**Crystals of space group P-6m2 that contain nitrogen: calculated minimum direct gap and formation energy**

We calculated the minimum direct gap and formation energy of 6 crystals of space group P-6m2 that contain nitrogen with rVV10, using VASP 6.6.1, and the results are collected in the table. Unlike the other columns, the mean atomic mass needs no calculation beyond the chemical formula.

| crystal | mean atomic mass (u) | minimum direct gap (eV) | formation energy (eV/atom) |
|---|---|---|---|
| B2PN | 17 | 0.6 | 0.0874 |
| Al2PN | 25 | 0.9 | -0.0652 |
| AlN | 20 | 2.0 | -1.0964 |
| AlB3N4 | 14 | 2.5 | -0.6750 |
| AlB5N6 | 14 | 3.3 | -0.8251 |
| BN | 12 | 4.4 | -1.3439 |

There is an inverse tendency here: a larger minimum direct gap usually comes with a lower formation energy. AlB3N4 does not fit this tendency: its minimum direct gap is larger than that of AlN (2.5 eV against 2.0 eV), yet its formation energy is higher (-0.6750 eV/atom against -1.0964 eV/atom). The minimum direct gap spans from 0.6 eV for B2PN up to 4.4 eV for BN.